I ran PBEsol calculations in GPAW for 6 crystals of space group Pmn2_1 that contain nitrogen, and the table collects the resulting mean nearest-neighbour distance, band gap, lattice parameter c and lattice parameter b.

```
crystal,mean nearest-neighbour distance (Å),band gap (eV),c (Å),b (Å)
In2PN,2.254,0.0,6.183,6.7436
Zn3MoN4,1.915,2.1,5.281,5.5910
MnNF,1.872,0.0,4.421,4.6928
TaVCN,2.129,0.0,4.986,5.5149
InAlN2,1.951,1.1,5.295,5.8379
Zn3WN4,1.923,2.5,5.295,5.6071
```

On the whole, the lattice parameter c rises along with the lattice parameter b: where the lattice parameter b is larger, the lattice parameter c is usually larger too. At the top end of the lattice parameter b column sits In2PN with 6.7436 Å. At the bottom end sits MnNF with 4.6928 Å.